Table of Poisson's ratio, Debye temperature and Young's modulus for crystals of space group P-4m2

The table below lists the Poisson's ratio, Debye temperature and Young's modulus of 9 crystals of space group P-4m2, all calculated with RPBE in SIESTA.

```json
[
  {"crystal": "NbGe2Sn", "Poisson's ratio": 0.4413, "elastic Debye temperature (K)": 122.4, "Young's modulus (GPa)": 18},
  {"crystal": "Cd2SeS", "Poisson's ratio": 0.3522, "elastic Debye temperature (K)": 199.6, "Young's modulus (GPa)": 44},
  {"crystal": "Hg4TeS3", "Poisson's ratio": 0.3647, "elastic Debye temperature (K)": 162.6, "Young's modulus (GPa)": 44},
  {"crystal": "Mg2SeS", "Poisson's ratio": 0.3181, "elastic Debye temperature (K)": 312.4, "Young's modulus (GPa)": 52},
  {"crystal": "Ge2SnPb", "Poisson's ratio": 0.2507, "elastic Debye temperature (K)": 197.2, "Young's modulus (GPa)": 54},
  {"crystal": "Zn2SeS", "Poisson's ratio": 0.3187, "elastic Debye temperature (K)": 275.1, "Young's modulus (GPa)": 64},
  {"crystal": "In2AsP", "Poisson's ratio": 0.2715, "elastic Debye temperature (K)": 255.4, "Young's modulus (GPa)": 68},
  {"crystal": "Al2SbAs", "Poisson's ratio": 0.2423, "elastic Debye temperature (K)": 325.1, "Young's modulus (GPa)": 83},
  {"crystal": "SiGe2Sn", "Poisson's ratio": 0.2095, "elastic Debye temperature (K)": 315.7, "Young's modulus (GPa)": 90}
]
```

The Poisson's ratio is highest for NbGe2Sn, at 0.4413, and lowest for SiGe2Sn, at 0.2095. There is a general tendency in the table for the Young's modulus to decrease as the Poisson's ratio increases. You can see an exception in Zn2SeS and Mg2SeS: Zn2SeS has the higher Poisson's ratio of the two, 0.3187 compared with 0.3181, and still its Young's modulus (64 GPa) is higher than that of Mg2SeS (52 GPa).